### Table of minimum direct gaps for crystals that contain gallium

The table lists the minimum direct gaps of 15 crystals that contain gallium, calculated with HSE06@PBE in GPAW. Before these calculations, the structures had been relaxed with r2SCAN. No calculation is needed for the mean atomic mass, which the formula fixes.

\begin{tabular}{lrrr}
\hline
crystal & structure & minimum direct gap (eV) & mean atomic mass (u) \\
\hline
LaGaO3 & R-3c & 5.4 & 51.3 \\
GaHO2 & P2\_13 & 4.5 & 25.7 \\
Sr2GaSbO6 & Fm-3m & 2.8 & 46.3 \\
Ga5InN6 & P3m1 & 1.9 & 45.6 \\
Ga3InN4 & P3m1 & 1.8 & 47.5 \\
Ga8As5P3 & P2 & 1.8 & 64.1 \\
Ga3As2P & Imm2 & 1.7 & 65.0 \\
Ga2Te5 & I4/m & 1.7 & 111.1 \\
Ga3InP4 & P3m1 & 1.6 & 56.0 \\
Ga6As5P & Cm & 1.4 & 68.7 \\
AlGa3P2N2 & Cm & 1.3 & 40.8 \\
Al2Ga3InAs6 & Cm & 1.2 & 69.0 \\
Ga4InAs5 & I-4 & 1.0 & 76.8 \\
AlGa2Sb2As & Imm2 & 0.8 & 80.8 \\
AlGa3Sb4 & Cm & 0.6 & 90.4 \\
\hline
\end{tabular}

- Crystals with a higher mean atomic mass tend to have a smaller minimum direct gap, though not in every case.
- One exception is Ga8As5P3. It has a higher mean atomic mass than AlGa3P2N2, 64.1 u against 40.8 u, but a larger minimum direct gap, 1.8 eV against 1.3 eV.
- Of the crystals listed, LaGaO3 has the largest minimum direct gap, at 5.4 eV, and AlGa3Sb4 the smallest, at 0.6 eV.
- Crystals that contain oxygen, 3 in number, average 4.2 eV in minimum direct gap. The remaining ones average 1.4 eV.